## Table of maximum atomic spin moment and maximum gap near the Fermi level for indium-doped crystals that contain oxygen

The maximum atomic spin moment and maximum gap near the Fermi level reported here for 7 indium-doped crystals that contain oxygen are calculated values. I obtained them with HSE06, as implemented in VASP 6.6.1, and list them in the table. For the geometries, I used structures relaxed beforehand with a different method, PBE.

| crystal | crystal structure | defect | max. spin moment of an atom (μB) | max. gap near the Fermi level (eV) |
|---|---|---|---|---|
| SnSiO4 | C222_1 | In-doped, cell of 24 atoms | 0.342 | 3.4 |
| MgZnSn4O10 | Amm2 | In-doped, cell of 48 atoms | 0.305 | 2.1 |
| YNbSi2O8 | I-4 | In-doped, cell of 24 atoms | 0.237 | 3.1 |
| SiGeO4 | I-4 | In-doped, +2.25% biaxial strain in the (001) plane, cell of 24 atoms | 0.194 | 4.7 |
| Si2GeO6 | C2 | In-doped, cell of 36 atoms | 0.172 | 5.4 |
| HfSiO4 | F-43m | In-doped, cell of 24 atoms | 0.102 | 5.6 |
| HfO2 | P4_2/nmc | In-doped, cell of 24 atoms | 0.070 | 5.2 |

I find the largest maximum gap near the Fermi level for In-doped HfSiO4 (5.6 eV) and the smallest maximum gap near the Fermi level for In-doped MgZnSn4O10 (2.1 eV). I observe a general tendency for the maximum atomic spin moment to be smaller in crystals whose maximum gap near the Fermi level is larger, with some exceptions. This does not hold for In-doped SnSiO4 and In-doped MgZnSn4O10. Although In-doped SnSiO4 has the larger maximum gap near the Fermi level (3.4 eV against 2.1 eV), its maximum atomic spin moment (0.342 μB) is larger than that of In-doped MgZnSn4O10 (0.305 μB).